Results for films that contain nitrogen: minimum direct gap and surface energy

For 13 films that contain nitrogen, the table gives the minimum direct gap and surface energy calculated with PBEsol in VASP 6.6.1.

<table>
<tr><th>crystal</th><th>crystal structure</th><th>film</th><th>minimum direct gap (eV)</th><th>surface energy (J/m²)</th></tr>
<tr><td>BN(110)</td><td>zinc blende</td><td>7.6 Å</td><td>2.98</td><td>3.162</td></tr>
<tr><td>Al2GaN3(100)</td><td>Cmc2_1</td><td>14.1 Å</td><td>2.79</td><td>2.404</td></tr>
<tr><td>Na2LiN3O6(010)</td><td>Imm2</td><td>10.3 Å</td><td>2.44</td><td>0.193</td></tr>
<tr><td>NaLiH4N2(010)</td><td>Fdd2</td><td>10.5 Å</td><td>2.32</td><td>0.216</td></tr>
<tr><td>Al3P2N(11-20)</td><td>P3m1</td><td>3.6 Å</td><td>1.83</td><td>0.468</td></tr>
<tr><td>La4H3N3(100)</td><td>P2/m</td><td>12.0 Å</td><td>1.67</td><td>0.714</td></tr>
<tr><td>ScGaN2(001)</td><td>Fd-3m</td><td>10.9 Å</td><td>1.56</td><td>1.077</td></tr>
<tr><td>Ca2NCl(11-20)</td><td>R-3m</td><td>10.9 Å</td><td>1.42</td><td>1.022</td></tr>
<tr><td>CdSiN2(11-20)</td><td>R3m</td><td>4.7 Å</td><td>0.93</td><td>0.902</td></tr>
<tr><td>YScInN3(11-20)</td><td>P3m1</td><td>6.6 Å</td><td>0.90</td><td>2.032</td></tr>
<tr><td>InAlN2(010)</td><td>Cm</td><td>5.0 Å</td><td>0.81</td><td>1.829</td></tr>
<tr><td>Al3AsPN(11-20)</td><td>P3m1</td><td>5.5 Å</td><td>0.64</td><td>0.651</td></tr>
<tr><td>BaSrNF(11-20)</td><td>R3m</td><td>3.8 Å</td><td>0.57</td><td>0.531</td></tr>
</table>

Of all entries, BN(110) has the largest minimum direct gap, at 2.98 eV, and BaSrNF(11-20) the smallest, at 0.57 eV. There is no clear link between surface energy and minimum direct gap among these crystals.